### Young's modulus and maximum zone-centre phonon frequency without LO shift of crystals of three elements

Calculations with PET-OMat-S+D3(BJ), performed in UPET 0.3.1, provide the Young's modulus and maximum zone-centre phonon frequency without LO shift of the 8 crystals of three elements gathered in the following table.

| crystal | Young's modulus (GPa) | max. phonon at Γ, no LO shift (cm⁻¹) |
|---|---|---|
| GaIn2N3 (Immm) | 262.78 | 535.0 |
| In3AsP2 (Cc) | 74.27 | 326.0 |
| ZrPtS4 (C2/m) | 64.01 | 357.5 |
| Ga3Se2S (Cm) | 49.84 | 329.3 |
| ZrPI (P3m1) | 46.69 | 299.3 |
| MnCdS2 (Cm) | 39.79 | 311.6 |
| ZnSnSe2 (R3m) | 38.45 | 238.3 |
| SnPbCl6 (R3) | 13.53 | 286.2 |

In most cases, a crystal with a higher Young's modulus than another also has a higher maximum zone-centre phonon frequency without LO shift. An example of an exception is provided by In3AsP2 and ZrPtS4. The Young's modulus is higher for In3AsP2 (74.27 GPa) than for ZrPtS4 (64.01 GPa), but the maximum zone-centre phonon frequency without LO shift is lower for In3AsP2, at 326.0 cm⁻¹ against 357.5 cm⁻¹.